### Table of Young's modulus, Poisson's ratio and mean nearest-neighbour distance for crystals that contain aluminium

We calculated the Young's modulus, Poisson's ratio and mean nearest-neighbour distance of 15 crystals that contain aluminium with SevenNet-0+D3(BJ). The calculations were run in SevenNet, and the results are collected in the table below.

| crystal | structure | Young's modulus (GPa) | Poisson's ratio | mean nearest-neighbour distance (Å) |
|---|---|---|---|---|
| Al2InN3 | Immm | 305.8 | 0.241 | 2.031 |
| Al2GaB3N6 | Cm | 293.4 | 0.306 | 1.661 |
| Ba2TaAlO6 | Fm-3m | 223.2 | 0.268 | 2.156 |
| AlInO3 | R3c | 222.8 | 0.281 | 1.938 |
| ScAlInN3 | P3m1 | 222.6 | 0.303 | 2.173 |
| Lu2AlGaO6 | R3 | 212.0 | 0.312 | 1.995 |
| Y4AlGaIn4N10 | P2/m | 166.5 | 0.330 | 2.289 |
| AlGaBP3 | Pm | 94.0 | 0.340 | 2.138 |
| Al4SnPbO8 | Pm | 85.2 | 0.271 | 1.835 |
| AlIn4P5 | R3m | 72.6 | 0.321 | 2.485 |
| Al2InAs3 | Imm2 | 65.4 | 0.327 | 2.478 |
| Al2InSb3 | Imm2 | 39.6 | 0.368 | 2.692 |
| Al4Te2SeS | P3m1 | 35.6 | 0.323 | 2.501 |
| Al3Tl3TeSe5 | Cm | 31.0 | 0.321 | 2.492 |
| Na3AlGeSe | Ima2 | 22.7 | 0.327 | 2.730 |

Among these crystals the mean nearest-neighbour distance is largest for Na3AlGeSe and smallest for Al2GaB3N6, with values of 2.730 Å and 1.661 Å. The Young's modulus and the mean nearest-neighbour distance tend to run in opposite directions here. Where the Young's modulus is higher, the mean nearest-neighbour distance is mostly smaller. One exception is Ba2TaAlO6. Its Young's modulus is higher than that of Al4SnPbO8 (223.2 GPa against 85.2 GPa), yet its mean nearest-neighbour distance is larger (2.156 Å against 1.835 Å).